## Films that contain titanium: surface energy, density of states near the Fermi level and mean nearest-neighbour distance

For 13 films that contain titanium, the surface energy, density of states near the Fermi level and mean nearest-neighbour distance were computed at the r2SCAN level with VASP. The table gives the results.

| crystal | crystal structure | film | surface energy (J/m²) | DOS within 0.2 eV of the Fermi level (states/eV per atom) | mean nearest-neighbour distance (Å) |
|---|---|---|---|---|---|
| TiRuO4(001) | P2_1/c | 7.3 Å | 1.525 | 0.4 | 1.88 |
| Ti2AlCu(110) | Pmmm | 4.6 Å | 1.852 | 1.2 | 2.58 |
| TiTaC(11-20) | P3m1 | 7.6 Å | 3.153 | 0.7 | 2.08 |
| TiNbN2(001) | I4_1/amd | 10.7 Å | 1.351 | 0.4 | 2.11 |
| TiIrSi2(010) | Pmc2_1 | 13.9 Å | 1.627 | 0.6 | 2.40 |
| Ti3CN2(100) | C2/m | 13.5 Å | 3.486 | 0.3 | 2.06 |
| Ti3Al2Ga(100) | C2/m | 4.2 Å | 2.299 | 1.6 | 2.76 |
| TiWSi2(100) | Pmn2_1 | 4.0 Å | 1.996 | 0.8 | 2.51 |
| HfTiSi3Ge(100) | C2 | 6.5 Å | 1.756 | 0.5 | 2.54 |
| TiTaSi2(11-20) | R-3m | 5.4 Å | 1.991 | 0.8 | 2.49 |
| YTi2S4I(101) | P4/mmm | 12.4 Å | 0.267 | 0.5 | 2.42 |
| Ti2NbWO8(001) | Immm | 10.2 Å | 0.886 | 0.6 | 1.92 |
| TiMoC2(11-20) | R-3m | 6.1 Å | 3.083 | 0.5 | 2.05 |

Of all entries, Ti3CN2(100) has the highest surface energy, 3.486 J/m², and YTi2S4I(101) the lowest, 0.267 J/m². Across the table, the surface energy and the density of states near the Fermi level vary without a clear connection. Among the 3 crystals that contain carbon, the surface energy averages 3.241 J/m². Outside this group the average is 1.555 J/m².